### Table: Debye temperature, elastic constant C33 and mean nearest-neighbour distance for crystals of space group P4/mmm

The table below lists the Debye temperature, elastic constant C33 and mean nearest-neighbour distance of 13 crystals of space group P4/mmm, all calculated with SevenNet-l3i5 in SevenNet 0.13.0.

```
crystal,elastic Debye temperature (K),C33 (GPa),mean nearest-neighbour distance (Å)
TaVC2,587.4,690.98,2.1777
Ti3NbN4,682.0,551.06,2.1224
LaLuAl2O6,589.8,322.56,2.0223
BaSrZr2O6,527.2,301.47,2.2785
Al2GaF9,658.8,281.95,1.8335
Ba3HfSn2O9,480.8,277.77,2.2657
Ga2Ir,207.1,271.25,2.5901
Ba2CeNbO6,405.1,229.72,2.2706
ZrAl6W,369.1,210.68,2.7372
Ca3MnO4,587.1,191.09,2.3179
TiTaAl5Co,293.7,168.52,2.7094
Fe3Pt2,231.5,68.27,2.6065
Sr6GaBiO2,205.7,55.44,2.7995
```

On the whole, the elastic constant C33 goes down as the mean nearest-neighbour distance goes up. Expect some exceptions. For TaVC2 and Al2GaF9 the rule breaks down. The mean nearest-neighbour distance is 2.1777 Å for TaVC2 and 1.8335 Å for Al2GaF9, while the elastic constant C33 is 690.98 GPa for TaVC2 and 281.95 GPa for Al2GaF9, so the elastic constant C33 of TaVC2 is higher. The elastic constant C33 ranges from 55.44 GPa for Sr6GaBiO2 up to 690.98 GPa for TaVC2.

Not every crystal listed here need exist outside the calculation. Calculations of this kind do not show whether they can all be made, and some exist only on paper.